**Fermi velocity and product of resistivity and mean free path of crystals that contain platinum**

The Fermi velocity and product of resistivity and mean free path given here for 11 crystals that contain platinum are calculated values, obtained with PBEsol in the unnamed plane-wave code.

| crystal | mean Fermi velocity (×10⁵ m/s) | resistivity × mean free path (×10⁻¹⁶ Ω m²) |
|---|---|---|
| TiAlPt2 (P4mm) | 3.12 | 17.204 |
| TiAgPtRu (F-43m) | 2.37 | 10.131 |
| CuPt (WC type) | 7.25 | 8.028 |
| Al2PtRh (P4/mmm) | 5.92 | 9.853 |
| Al2PtIr (Heusler) | 5.08 | 7.968 |
| PtTe (WC type) | 5.22 | 11.561 |
| TaAgPtRu (F-43m) | 4.72 | 34.009 |
| AgPt (P4/nmm) | 4.06 | 8.194 |
| LiPt (WC type) | 8.70 | 9.698 |
| NbPtIrRu (P4mm) | 4.03 | 9.404 |
| Ag3Pt (Pmmm) | 7.78 | 10.852 |

No clear relation between the product of resistivity and mean free path and the Fermi velocity is apparent in this table.